Calculations with PET-OMat-S in UPET 0.3.1 supplied the shear modulus and elastic constant C33 for the 8 crystals that contain platinum listed here. The column for mean atomic mass stands apart from the others, since it is obtained from the formula alone.

```json
[
  {"crystal": "Pt2RhIr", "structure": "P3m1", "shear modulus (GPa)": 80, "mean atomic mass (u)": 171.3, "C33 (GPa)": 386.24},
  {"crystal": "MnFePt6", "structure": "P4/mmm", "shear modulus (GPa)": 78, "mean atomic mass (u)": 160.2, "C33 (GPa)": 262.27},
  {"crystal": "TaPt2Mo5", "structure": "P-4m2", "shear modulus (GPa)": 75, "mean atomic mass (u)": 131.4, "C33 (GPa)": 390.85},
  {"crystal": "Ti2Pt2SiGe", "structure": "R3m", "shear modulus (GPa)": 63, "mean atomic mass (u)": 97.8, "C33 (GPa)": 266.94},
  {"crystal": "Be12Pt", "structure": "I4/mmm", "shear modulus (GPa)": 55, "mean atomic mass (u)": 23.3, "C33 (GPa)": 283.97},
  {"crystal": "SrPt2O6", "structure": "P-31m", "shear modulus (GPa)": 34, "mean atomic mass (u)": 63.8, "C33 (GPa)": 88.99},
  {"crystal": "Pt4GeS5", "structure": "R-3m", "shear modulus (GPa)": 30, "mean atomic mass (u)": 101.3, "C33 (GPa)": 122.86},
  {"crystal": "AlGaPt", "structure": "R-3m", "shear modulus (GPa)": 25, "mean atomic mass (u)": 97.3, "C33 (GPa)": 148.47}
]
```

Of all the entries, Pt2RhIr shows the highest shear modulus and AlGaPt the lowest: 80 GPa against 25 GPa. There is a general tendency for the mean atomic mass to be higher where the shear modulus is higher. The tendency does not hold everywhere. For Be12Pt, the shear modulus is 55 GPa, above the 30 GPa of Pt4GeS5, but the mean atomic mass of Be12Pt, 23.3 u, is lower than that of Pt4GeS5, 101.3 u.